The volume per atom and Young's modulus given below were computed for 16 crystals of three elements at the r2SCAN level, with the unnamed plane-wave code used for all runs.

\begin{tabular}{lrr}
\hline
crystal & volume per atom (Å³) & Young's modulus (GPa) \\
\hline
Li2NbF6 (P-31m) & 10.7 & 84 \\
Si4SnC5 (P3m1) & 11.4 & 386 \\
ScWO4 (Cmmm) & 11.6 & 246 \\
SrTiO3 (R3m) & 12.0 & 194 \\
Zn2CdO3 (Cmc2\_1) & 13.1 & 88 \\
TiTaSi4 (F222) & 14.2 & 317 \\
CdBiO3 (R3) & 14.4 & 104 \\
InAgO2 (R-3m) & 14.8 & 88 \\
ZnCd5O6 (P31m) & 15.4 & 54 \\
GdSiO (R-3m) & 17.8 & 167 \\
Lu2SeS (P4/mmm) & 20.7 & 107 \\
MgCdS2 (P-4m2) & 24.0 & 51 \\
MgCd3S4 (P-43m) & 24.7 & 49 \\
GaIn6As7 (R3) & 27.6 & 79 \\
In4BiAs3 (P-43m) & 30.8 & 63 \\
In2BiAs (P-4m2) & 33.3 & 54 \\
\hline
\end{tabular}

In terms of Young's modulus, Si4SnC5 comes out on top with 386 GPa, and MgCd3S4 at the bottom with 49 GPa. A larger volume per atom mostly goes together with a lower Young's modulus in this table. Exceptions exist, such as TiTaSi4 compared with Li2NbF6. The volume per atom of TiTaSi4 (14.2 Å³) is larger than that of Li2NbF6 (10.7 Å³), but its Young's modulus (317 GPa) is higher than 84 GPa. The same is seen when GdSiO is compared with Zn2CdO3. Although the volume per atom of GdSiO is larger (17.8 Å³ vs. 13.1 Å³), the Young's modulus of GdSiO is higher, at 167 GPa compared with 88 GPa for Zn2CdO3. The mean Young's modulus is 290 GPa for the 3 crystals that contain silicon and 97 GPa for all others in the table.